Below are calculated values for 8 crystals of space group Fm-3m that contain molybdenum. The table gives the lattice parameter a and formation energy, computed with LAK in VASP.

| crystal | a (Å) | formation energy (eV/atom) |
|---|---|---|
| WMoO6 | 7.63 | −2.2102 |
| AlMo3 | 6.34 | −0.0344 |
| CrMo3 | 6.25 | 0.2050 |
| Ta3Mo | 6.62 | −0.0522 |
| Ba2WMoO6 | 8.25 | −2.7351 |
| W3Mo | 6.38 | −0.0058 |
| Cr3Mo | 5.92 | 0.5034 |
| WMo3 | 6.40 | −0.0071 |

The formation energy and the lattice parameter a tend to move in opposite directions. A higher formation energy usually comes with a smaller lattice parameter a. Compare W3Mo with AlMo3. The formation energy is −0.0058 eV/atom for W3Mo and −0.0344 eV/atom for AlMo3. The lattice parameter a is 6.38 Å for W3Mo and 6.34 Å for AlMo3, so it is larger for the crystal with the higher formation energy. The mean lattice parameter a is 7.17 Å for the 4 crystals that contain tungsten, and 6.28 Å for the others.